Computed values of formation energy and volume per atom in crystals that contain titanium

The table lists formation energy and volume per atom for 13 crystals that contain titanium. All values were calculated with PBEsol in VASP.

```
crystal                 formation energy (eV/atom)  volume per atom (Å³)
ZrTiRuN3 (P3m1)                            −1.1470                 10.15
TiSnO4 (P2_1/c)                            −2.3154                 10.31
TiNbN2 (P321)                              −1.4835                 10.75
TiCrAsC (R3m)                              −0.5054                 12.03
KScTi2O6 (Pmm2)                            −3.0652                 12.30
Sr4HfTiNb2O12 (I4/mmm)                     −3.1761                 12.87
HfTi2Pb3O9 (Cmm2)                          −2.4967                 13.03
TiGeO3 (R-3)                               −2.3670                 14.01
TiCoAs (half-Heusler)                      −0.9087                 14.15
Ti3Zn5 (P4/mmm)                            −0.2035                 14.54
ZrTi7Si8 (Amm2)                            −0.6085                 14.72
Ti2FeSeS3 (Cm)                             −1.1861                 15.13
TiCdTeO2 (P4/mmm)                          −1.4865                 17.28
```

The formation energy ranges from −3.1761 eV/atom for Sr4HfTiNb2O12 to −0.2035 eV/atom for Ti3Zn5. No clear tendency links the formation energy to the volume per atom in these data.